## Defect formation energy and outward shift of the neighbours computed for point defects in crystals that contain aluminium

Calculations with PBEsol in VASP 6.6.1 were carried out for 11 point defects in crystals that contain aluminium, and the resulting defect formation energy and outward shift of the neighbours are tabulated below.

```
crystal      crystal structure                                                                         defect  defect formation energy (eV)  mean outward shift of neighbours (Å)
AlGa2As2P                 P3m1                             As-on-Ga antisite (next to 4 As), cell of 24 atoms                          2.02                                  0.13
AlBiO3                     R3c                                                    O vacancy, cell of 39 atoms                          4.99                                  0.12
GaAl3N4                  Pm-3m                                                   Ga vacancy, cell of 31 atoms                          4.65                                  0.06
YSc3AlInAs6               Pmm2                                     As vacancy (site 5 of 6), cell of 23 atoms                          2.30                                  0.05
AlGa3As2N2                Cmm2                                            Ga-on-Al antisite, cell of 32 atoms                          0.95                                  0.04
AlGa2P3                   Imm2                                             P-on-Al antisite, cell of 30 atoms                          3.05                                  0.04
AlNi                 CsCl type                                            Ni-on-Al antisite, cell of 32 atoms                         -0.34                                  0.01
NbAl10Mo                  P312                                     Al vacancy (site 5 of 5), cell of 35 atoms                          2.39                                 -0.02
Al2PtRh                 P4/mmm  Rh-on-Pt antisite, −2.25% biaxial strain in the (001) plane, cell of 32 atoms                         -0.26                                 -0.02
Sc2AlInN4                 P2/m                                            Sc-on-In antisite, cell of 32 atoms                         -4.63                                 -0.05
Al3CuAg                   P3m1                                    Al vacancy (12-fold site), cell of 29 atoms                          0.19                                 -0.05
```

Where the defect formation energy is higher, the outward shift of the neighbours is usually larger too. The P-on-Al antisite in AlGa2P3 does not follow this tendency. Compared with the As-on-Ga antisite in AlGa2As2P, it has the higher defect formation energy (3.05 eV against 2.02 eV), but the smaller outward shift of the neighbours (0.04 Å against 0.13 Å). A mean outward shift of the neighbours of 0.07 Å is found for the 3 crystals that contain arsenic, compared with 0.01 Å for the rest.